Listed here are the minimum direct gap, ionisation energy and electron affinity of 9 films with (11-20) faces, as obtained from PW91 calculations run in SIESTA. We took the crystal structures from an earlier relaxation with PBE.

| crystal | crystal structure | film | minimum direct gap (eV) | ionisation energy (eV) | electron affinity (eV) |
|---|---|---|---|---|---|
| NaHClF(11-20) | R3m | 10.2 Å | 4.9 | 6.80 | 1.87 |
| Si5Ge(11-20) | P3m1 | 3.9 Å, H-capped | 2.2 | 5.15 | 2.98 |
| GaInP2(11-20) | R3m | 4.1 Å | 2.1 | 5.42 | 3.47 |
| Al2BAs3(11-20) | P3m1 | 3.8 Å | 1.6 | 5.36 | 3.74 |
| AlInCdO4(11-20) | R3m | 6.7 Å | 1.3 | 6.05 | 4.81 |
| Si2GeC(11-20) | R3m | 3.6 Å | 1.0 | 4.88 | 4.04 |
| Al2PN(11-20) | P3m1 | 15.7 Å | 0.5 | 4.79 | 4.27 |
| SiC3(11-20) | R3m | 4.3 Å | 0.5 | 4.57 | 4.09 |
| ScAlInN3(11-20) | P3m1 | 6.3 Å | 0.2 | 4.36 | 4.19 |

The largest minimum direct gap in the table belongs to NaHClF(11-20), at 4.9 eV. The smallest belongs to ScAlInN3(11-20), at 0.2 eV. As a rule, the ionisation energy is higher where the minimum direct gap is larger, though the rule is not strict. One exception is Si5Ge(11-20). Its minimum direct gap is larger than that of AlInCdO4(11-20) (2.2 eV against 1.3 eV), and still its ionisation energy, at 5.15 eV, is lower than that of AlInCdO4(11-20), at 6.05 eV. Averaged over the 4 crystals that contain aluminium, the minimum direct gap is 0.9 eV. The remaining crystals give a mean of 2.1 eV.